This table gathers calculated values of work function and surface energy for 11 films with (10-10) faces. The calculations used PBEsol and were run in VASP.

| crystal | crystal structure | film | work function (eV) | surface energy (J/m²) |
|---|---|---|---|---|
| Ta2GaC(10-10) | P6_3/mmc | 10.7 Å | 4.288 | 3.107 |
| IrMo(10-10) | R-3m | 3.9 Å | 4.815 | 3.045 |
| Zr3CN2(10-10) | P-3m1 | 11.3 Å | 3.560 | 2.946 |
| Al3CoNi2(10-10) | P-3m1 | 14.0 Å | 4.474 | 2.242 |
| VP(10-10) | NiAs type | 5.3 Å | 4.922 | 1.886 |
| Mg5In(10-10) | P-62m | 4.8 Å | 3.655 | 0.814 |
| ZnAu(10-10) | NiAs type | 6.8 Å | 4.228 | 0.736 |
| CoTe(10-10) | NiAs type | 13.3 Å | 4.566 | 0.701 |
| CoSe(10-10) | NiAs type | 6.2 Å | 4.997 | 0.597 |
| Cd(10-10) | hcp | 15.2 Å | 4.094 | 0.522 |
| WP(10-10) | wurtzite | 10.4 Å | 4.824 | -0.124 |

Here the work function and the surface energy appear largely unrelated. For IrMo(10-10) and WP(10-10), the work function is almost the same (4.815 eV and 4.824 eV), while the surface energy differs markedly (3.045 J/m² and -0.124 J/m²). The surface energy is highest for Ta2GaC(10-10) (3.107 J/m²) and lowest for WP(10-10) (-0.124 J/m²).